Crystals of space group C222 compared by Young's modulus, density and Poisson's ratio

The following table gathers the Young's modulus, density and Poisson's ratio of 11 crystals of space group C222. All values come from calculations with PET-OMAD-S, carried out in UPET 0.3.1.

| crystal | Young's modulus (GPa) | density (g/cm³) | Poisson's ratio |
|---|---|---|---|
| NbV2Si6 | 308.1 | 5.10 | 0.200 |
| Sr3CaSi8 | 94.6 | 3.39 | 0.225 |
| Ta2NbSi6 | 300.9 | 8.02 | 0.211 |
| HfNb2Si6 | 266.2 | 6.63 | 0.210 |
| TiTa2Si6 | 286.9 | 7.54 | 0.210 |
| SrCa3Si8 | 95.9 | 2.92 | 0.235 |
| Al8Cu3Ir | 76.4 | 5.61 | 0.388 |
| TiNb2Si6 | 269.4 | 5.22 | 0.206 |
| Mg3CuAg4 | 75.9 | 7.10 | 0.342 |
| Ti2TaSi6 | 258.2 | 5.88 | 0.215 |
| ZrTi2TaSi4Ge4 | 235.8 | 6.94 | 0.205 |

The table suggests that the Young's modulus generally runs against the Poisson's ratio: crystals whose Poisson's ratio is higher mostly have a Young's modulus that is lower. Ta2NbSi6 is one case that doesn't fit. Its Poisson's ratio of 0.211 is higher than the 0.205 of ZrTi2TaSi4Ge4. Its Young's modulus of 300.9 GPa is higher than the 235.8 GPa of ZrTi2TaSi4Ge4. The Poisson's ratio is highest for Al8Cu3Ir, where it reaches 0.388, and lowest for NbV2Si6, where it comes to 0.200.